### Maximum shift of a host atom and defect formation energy in platinum interstitials, calculated values

For 9 platinum interstitials, the table gives the maximum shift of a host atom and defect formation energy as calculated with MACE-MPA-0 using MACE 0.3.16.

```
crystal,crystal structure,defect,max. shift of a host atom (Å),defect formation energy (eV)
Al4CuPt,P4/mmm,"Pt interstitial, cell of 25 atoms",2.84,-2.185
PtSnTe4,P2/m,"Pt interstitial, cell of 25 atoms",0.43,0.056
Ni3PtSi2Ge2,Pm,"Pt interstitial, cell of 33 atoms",2.46,0.467
PdPtSiGe,Pmc2_1,"Pt interstitial, cell of 33 atoms",0.42,1.004
Al2Pt,antifluorite,"Pt interstitial, cell of 49 atoms",0.10,1.244
CoPtSi4,R-3m,"Pt interstitial, cell of 25 atoms",0.19,1.878
Tl2Pt10AsP,Pmmm,"Pt interstitial, cell of 29 atoms",0.37,2.350
Na2PtO2,Immm,"Pt interstitial, −1.2% biaxial strain in the (001) plane, cell of 36 atoms",0.22,4.009
Pt,fcc,"Pt interstitial, cell of 28 atoms",0.40,7.871
```

Of the crystals listed, the Pt interstitial in Al4CuPt has the largest maximum shift of a host atom, at 2.84 Å, and the Pt interstitial in Al2Pt the smallest, at 0.10 Å. A higher defect formation energy mostly goes with a smaller maximum shift of a host atom. One exception is the Pt interstitial in Pt. It has a higher defect formation energy than the Pt interstitial in Al2Pt, 7.871 eV against 1.244 eV, but a larger maximum shift of a host atom, 0.40 Å against 0.10 Å.

The defects are neutral, and their energies are for atoms exchanged with the pure elements.